Each of the 9 crystals that contain arsenic in the table has been treated with LDA in SIESTA, and the density and volume per atom given there are the results of these calculations.

| crystal | structure | density (g/cm³) | volume per atom (Å³) |
|---|---|---|---|
| In3As2P | C222 | 5.40 | 26.94 |
| SnAs | rock salt | 6.90 | 23.31 |
| As2Se3 | R-3m | 5.69 | 22.55 |
| AlIn3AsP3 | R3m | 4.57 | 24.49 |
| Nb4AsP3 | Cc | 7.10 | 15.78 |
| Ga2InAs2P | P3m1 | 5.15 | 23.36 |
| Nb4AsP3 | C2 | 7.09 | 15.79 |
| GaInAsN | Pc | 6.10 | 18.61 |
| Ga4As3P | P-43m | 5.11 | 21.74 |

At the upper end of the volume per atom values stands In3As2P with 26.94 Å³. The lower end is held by Nb4AsP3 (Cc), with 15.78 Å³. Crystals with a larger volume per atom tend to have a lower density. A comparison of In3As2P with Ga4As3P runs the other way. With 26.94 Å³ against 21.74 Å³, the volume per atom of In3As2P is larger, while its density, 5.40 g/cm³ against 5.11 g/cm³, is higher. Why In3As2P is denser than Ga4As3P despite its larger volume per atom follows from the mean atomic masses, 87.5 u and 66.8 u. Density equals mean atomic mass over volume per atom, and the greater mass of the atoms in In3As2P outweighs their greater volume. Of the crystals listed, 4 contain indium. Their mean volume per atom is 23.35 Å³, against 19.83 Å³ for the remainder. Consider SnAs and Ga2InAs2P. Their volume per atom is practically the same, 23.31 Å³ against 23.36 Å³, but their density is not, at 6.90 g/cm³ against 5.15 g/cm³. Volumes from LDA tend to be slightly smaller than measured ones, which makes the densities slightly too high. Whether every crystal listed here can actually be made is not something such calculations reveal, and some are known only on paper.